# Density and volume per atom of crystals that contain holmium

Table 1 lists the density and volume per atom of 10 crystals that contain holmium. I calculated all values with PBE in VASP 6.6.1.

| crystal | structure | density (g/cm³) | volume per atom (Å³) |
|---|---|---|---|
| HoAuCl4 | P4/mmm | 3.71 | 37.58 |
| HoNbSe3 | P6mm | 5.48 | 29.97 |
| Ho2Sb2N | P-62m | 6.16 | 31.66 |
| Ho3N | P-6m2 | 7.21 | 29.29 |
| HoAuF4 | P-1 | 6.45 | 18.78 |
| HoAlTe3 | cubic perovskite | 6.34 | 30.10 |
| Ho4S | P-3m1 | 8.17 | 28.12 |
| Ho4S | Im-3m | 8.10 | 28.38 |
| Ho4S | P3m1 | 6.02 | 38.19 |
| HoSbTe3 | P4/mmm | 6.28 | 35.43 |

I observe a general tendency for the density to be lower in crystals whose volume per atom is larger, with some exceptions. The trend breaks down for HoSbTe3 relative to HoNbSe3. Its volume per atom is larger, at 35.43 Å³ against 29.97 Å³, but its density is higher, at 6.28 g/cm³ against 5.48 g/cm³. Despite its larger volume per atom, HoSbTe3 has the higher density, because its atoms are heavier on average than those of HoNbSe3 (133.90 u against 98.95 u). I find a mean density of 7.43 g/cm³ for the 3 crystals that contain sulfur, and of 5.95 g/cm³ for the rest. With volumes per atom of 37.58 Å³ and 38.19 Å³, HoAuCl4 and Ho4S (P3m1) are almost alike in this respect. Their densities, however, are distinctly different: 3.71 g/cm³ and 6.02 g/cm³.